## Crystals that contain oxygen compared by net spin moments per atom

For 10 crystals that contain oxygen, the net spin moments per atom listed here come from calculations with PBE, carried out in VASP. These calculations started from structures already relaxed with PBEsol. The mean atomic mass listed in the table is not a result of the calculations. It follows directly from the chemical formula.

```
crystal     structure  mean atomic mass (u)  net moment per atom (μB)
LaScFeBiO6         R3                  54.5                     0.500
TiV3O6             R3                  29.7                     0.128
Sr2ZrRuO6        I4/m                  46.4                     0.201
Ba2NbFeO6      P4/mmm                  51.9                     0.394
BiFeO3            R3m                  62.6                     0.608
TiNbO4         P4/mmm                  34.1                     0.051
MnAg6O4        P6_3mc                  69.7                     0.170
CaMgCrO4         I4mm                  25.8                     0.000
LaSc2RuO6          R3                  42.6                     0.100
Co2WSnO7           Cm                  48.4                     0.545
```

There is a general trend linking the two properties. Crystals whose mean atomic mass is higher mostly have a net spin moment per atom that is larger too. The trend does not always hold. MnAg6O4 has a higher mean atomic mass than Co2WSnO7 (69.7 u against 48.4 u), yet its net spin moment per atom is smaller: 0.170 μB compared with 0.545 μB.

Of all the crystals listed, BiFeO3 has the largest net spin moment per atom, namely 0.608 μB, and CaMgCrO4 the smallest, namely 0.000 μB. A mean net spin moment per atom of 0.501 μB for the 3 crystals that contain iron stands against 0.171 μB for all the others.